**Calculated longitudinal speed of sound, shear modulus and Debye temperature for crystals of space group P2/m**

Calculations with PET-OMat-S in UPET provide the longitudinal speed of sound, shear modulus and Debye temperature of 14 crystals of space group P2/m, which are given in the table below.

```
crystal	longitudinal speed of sound (km/s)	shear modulus (GPa)	elastic Debye temperature (K)
NiAu3Sn4	3.174	21.5	170.59
PdPtTe2S2	3.196	23.2	205.63
GaAlSb2	4.068	24.9	245.89
Mn3Co2Ni4Pt3	5.001	83.5	376.21
FeCoNiPt	5.050	89.6	387.53
Fe5Ni3Pt2	5.022	84.4	391.90
Sr3Mg3N4	5.682	34.6	393.82
Co2NiRuSi8	6.679	48.9	434.61
Al5Co	6.580	43.9	471.16
Ta3NbO8	6.498	100.5	491.97
HfTiNb2N4	6.958	115.8	542.39
ZrHfTi2N4	7.367	141.9	626.89
NbCrMo2N4	8.229	191.3	740.95
HfTi7N8	8.476	152.0	742.13
```

On the whole, the crystals with the higher Debye temperature are also those with the higher shear modulus. Al5Co and FeCoNiPt form an exception: with Debye temperature values of 471.16 K and 387.53 K, the shear modulus of Al5Co (43.9 GPa) is lower than that of FeCoNiPt (89.6 GPa). The shear modulus is highest for NbCrMo2N4, at 191.3 GPa, and lowest for NiAu3Sn4, at 21.5 GPa. Of the crystals in the table, 5 contain nitrogen. Their mean shear modulus is 127.1 GPa, and that of the others 57.8 GPa.